Calculations with PBEsol in the unnamed plane-wave code give the gap between filled and empty levels, defect formation energy and maximum shift of a host atom of 12 point defects in crystals that contain selenium, collected in the table below.

```
crystal     crystal structure                                                                        defect  gap between filled and empty levels (eV)  defect formation energy (eV)  max. shift of a host atom (Å)
Cd5HgSe5S                  R3                                             Cd interstitial, cell of 25 atoms                                      0.59                           0.6                            2.7
Sc2SeO2                I4/mmm                                             Se interstitial, cell of 26 atoms                                      0.81                           0.5                            1.1
Cd10Se9S                   Cm                                             Se interstitial, cell of 41 atoms                                      0.27                           1.5                            1.3
GaInAg2Se4                I-4                             In-on-Ag antisite (site 2 of 2), cell of 32 atoms                                      0.00                           0.9                            0.1
ZrHf2SeS5                   –                       Se-on-S antisite (site 2 of 3), sheet, cell of 36 atoms                                      0.85                           0.4                            0.0
GaCuSiSe4                 I-4                                             Li interstitial, cell of 36 atoms                                      0.00                          −0.2                            0.2
ZnCd4Te4Se              I-4m2                   Cd-on-Te antisite (next to 2 Cd and 2 Zn), cell of 30 atoms                                      0.16                           3.1                            0.9
BeCd3Se2S2               Cmm2                                              F interstitial, cell of 33 atoms                                      0.00                          −1.8                            2.0
Li3PSe2S2                  C2                                                  Se vacancy, cell of 31 atoms                                      1.95                           1.2                            1.1
Sc2GeTe3Se               Imm2                          Sc vacancy (next to 2 Se and 4 Te), cell of 34 atoms                                      0.00                           4.2                            0.5
Zn3CdSe2S2                 Cm  Se interstitial, +2.4% biaxial strain in the (11-20) plane, cell of 33 atoms                                      0.90                           1.7                            1.7
CdSn4Se5                 I4/m                   Cd-on-Se antisite (next to 2 Cd and 4 Sn), cell of 30 atoms                                      0.00                           1.9                            0.1
```

Whatever connection there may be between maximum shift of a host atom and defect formation energy, it does not show up in these numbers. The Sc vacancy in Sc2GeTe3Se tops the list for defect formation energy with 4.2 eV, while the F interstitial in BeCd3Se2S2 comes last with −1.8 eV.

Energies of the defects, all neutral, are given for atoms exchanged with the pure elements.